**Table of density and Young's modulus for crystals that contain tantalum**

The table below lists the density and Young's modulus of 8 crystals that contain tantalum, all calculated with PBE in VASP.

| crystal | structure | density (g/cm³) | Young's modulus (GPa) |
|---|---|---|---|
| TaW2 | I4/mmm | 18.14 | 311.6 |
| Ta2Mo | Fmmm | 14.58 | 186.1 |
| TaCu | CsCl type | 13.35 | 100.0 |
| TaCoRu2 | P4/mmm | 13.18 | 322.2 |
| Ta4GeC3 | P-43m | 10.55 | 42.7 |
| LuTaO4 | P2_1 | 9.88 | 219.4 |
| TaVP2 | Imm2 | 8.32 | 279.1 |
| TaSiC2 | P6_3mc | 7.76 | 251.0 |

We find no clear relation between the density and the Young's modulus in this table. TaCu and TaCoRu2 have almost the same density (13.35 g/cm³ and 13.18 g/cm³) but a clearly different Young's modulus: 100.0 GPa against 322.2 GPa. At the top end of the density values sits TaW2 with 18.14 g/cm³. At the bottom end is TaSiC2 with 7.76 g/cm³.